**Band gap and mean nearest-neighbour distance for a set of films that contain oxygen**

Each row of the table below is one of 16 films that contain oxygen. The columns give the band gap and mean nearest-neighbour distance, which we calculated with PBE in SIESTA.

| crystal | crystal structure | film | band gap (eV) | mean nearest-neighbour distance (Å) |
|---|---|---|---|---|
| La2BiO2(101) | I4/mmm | 3.9 Å | 0.000 | 2.5004 |
| Ag2O(11-20) | CdI2 type | 12.8 Å | 0.000 | 2.2969 |
| RhIrO4(100) | Cmmm | 9.6 Å | 0.000 | 1.9600 |
| VO2(100) | – | 9 Å, O at the surface | 0.000 | 1.8441 |
| KBaAg2O4(001) | – | 9 Å, K at the surface | 0.000 | 2.2035 |
| Sn2SO3(010) | – | 12 Å, S at the surface | 0.000 | 2.1209 |
| TiNbO4(100) | Cmmm | 13.2 Å | 0.000 | 1.9263 |
| Cs2O(11-20) | – | 8 Å, Cs at the surface | 0.948 | 2.6454 |
| ScInCdO4(11-20) | R3m | 8.7 Å | 1.375 | 2.1065 |
| Na2HgO2(110) | I4/mmm | 9.8 Å | 1.743 | 2.1510 |
| MgZn2O3(100) | C2 | 4.8 Å | 2.008 | 1.9302 |
| ZrHfO4(010) | Pmmn | 5.4 Å | 2.583 | 2.0671 |
| YScO3(11-20) | P3m1 | 3.5 Å | 3.353 | 2.0229 |
| HfO2(100) | P4_2/nmc | 7.1 Å | 3.784 | 2.0214 |
| HfTiO4(100) | Pmn2_1 | 7.8 Å | 3.823 | 1.8597 |
| Sc2O3(0001) | P-3m1 | 5.5 Å | 3.873 | 2.1324 |

We looked for a trend between the band gap and the mean nearest-neighbour distance and did not find one in this table. The largest mean nearest-neighbour distance in the table belonged to Cs2O(11-20), with 2.6454 Å, and the smallest to VO2(100), with 1.8441 Å.